# Computed work function and density of states near the Fermi level of selected films with (110) faces

The table lists the work function and density of states near the Fermi level of 16 films with (110) faces, calculated with PBE in VASP.

```
crystal        crystal structure                     film  work function (eV)  DOS within 0.2 eV of the Fermi level (states/eV per atom)
ZrTiC2(110)               P4/mmm                   15.9 Å                4.08                                                      0.163
LuH2(110)               fluorite                   10.6 Å                1.97                                                      0.247
TiTaC2(110)               P4/mmm                   11.0 Å                3.65                                                      0.314
Zr2Ta5B7(110)                  –  11 Å, Zr at the surface                3.43                                                      0.449
TiMoSi4(110)                F222                    4.1 Å                4.11                                                      0.499
InTe(110)              rock salt                    6.7 Å                4.45                                                      0.526
MnSb4(110)                     –   8 Å, Sb at the surface                4.54                                                      0.547
Ta2V3B5(110)                   –   8 Å, Ta at the surface                4.31                                                      0.607
ZrTiSi4(110)                F222                    8.6 Å                3.97                                                      0.630
IrO2(110)                 rutile                    6.4 Å                6.03                                                      0.682
TiTaSi4(110)                F222                    4.2 Å                4.08                                                      0.699
VW2Si2Ge(110)                  –    9 Å, V at the surface                4.85                                                      0.803
CuW(110)                  P4/mmm                   11.2 Å                4.40                                                      0.842
TiAlRu2(110)                   –   8 Å, Ti at the surface                4.74                                                      0.871
TiSi(110)                      –   7 Å, Si at the surface                4.45                                                      0.933
AgSe(110)            zinc blende                   10.5 Å                5.82                                                      0.957
```

AgSe(110) has the highest density of states near the Fermi level of all entries, 0.957 states/eV per atom, while ZrTiC2(110) has the lowest density of states near the Fermi level, 0.163 states/eV per atom. In general, the density of states near the Fermi level is higher where the work function is larger. An exception is InTe(110): its work function is larger than that of TiTaSi4(110) (4.45 eV against 4.08 eV), yet its density of states near the Fermi level is lower (0.526 states/eV per atom against 0.699 states/eV per atom). The work function is almost equal for ZrTiC2(110) and TiMoSi4(110), at 4.08 eV and 4.11 eV. The density of states near the Fermi level, in contrast, is 0.163 states/eV per atom for ZrTiC2(110) and 0.499 states/eV per atom for TiMoSi4(110). A mean density of states near the Fermi level of 0.414 states/eV per atom is found for the 3 crystals that contain zirconium, and one of 0.656 states/eV per atom for the rest.